### Calculated longitudinal speed of sound and Debye temperature for crystals that contain cadmium

The longitudinal speed of sound and Debye temperature below were calculated for 12 crystals that contain cadmium with SevenNet-l3i5, using SevenNet.

| crystal | structure | longitudinal speed of sound (km/s) | elastic Debye temperature (K) |
|---|---|---|---|
| Sr5CdO6 | Pmmm | 5.36 | 392.2 |
| CdAg2Pb | Pmm2 | 2.46 | 88.0 |
| AlGaCdTe4 | I-4 | 2.92 | 170.4 |
| Ga3InCd2O8 | R-3m | 5.81 | 403.2 |
| CdSnAs2 | P-4m2 | 3.61 | 189.6 |
| VCd2Ge | P4/mmm | 3.20 | 144.7 |
| ZnCd3F8 | Cmmm | 4.71 | 293.5 |
| CdO | zinc blende | 4.51 | 233.6 |
| Sr4MgCdSi4O14 | P-4 | 5.72 | 404.8 |
| InCdAg2 | Pmm2 | 2.77 | 109.1 |
| Cd4Te3Se | P-43m | 3.11 | 154.4 |
| CdSnAs2 | R-3m | 3.64 | 201.6 |

Where the longitudinal speed of sound is higher, the Debye temperature is usually higher too. VCd2Ge and AlGaCdTe4 are an exception. With 3.20 km/s against 2.92 km/s, VCd2Ge has the higher longitudinal speed of sound, yet its Debye temperature of 144.7 K is lower than the 170.4 K of AlGaCdTe4. The Debye temperature averages 358.4 K among the 4 crystals that contain oxygen and 168.9 K among the rest.

These calculations say nothing about whether each crystal can be made, and some of them have only been proposed on paper.